## Computed values of net spin moments per atom in crystals that contain manganese

The workflow computed net spin moments per atom for 10 crystals that contain manganese. It used PBE+rVV10L as the method and VASP 6.6.1 as the program. The results are collected in the following table. The calculations start from structures that had already been relaxed with PBEsol. The column for mean atomic mass does not come from the calculations. It is derived from the formula of each crystal.

```
crystal,structure,net moment per atom (μB),mean atomic mass (u)
MnHgSeS,R3m,0.00,92
SrCaMn2O6,P4/mmm,0.60,33
Mn2FeCoNi12,I4/mmm,1.16,58
MnCoNi4Pt2Mo8,I4/mmm,0.09,94
MnFeNi6,P4/mmm,1.21,58
MnTe,NiAs type,0.00,91
TiMn3O6,R3,0.30,31
MnCoNi6,P4/mmm,1.10,58
MnNiSeS,R3m,0.00,56
Mn3Zn4Fe,P4/mmm,1.31,60
```

Of the crystals in the table, 3 contain iron. Their mean net spin moment per atom is 1.23 μB. For the rest the mean is 0.30 μB. The mean atomic mass does not follow the net spin moment per atom in any clear way here.

Whether each crystal can be made is not determined by calculations of this kind. Some are known only on paper.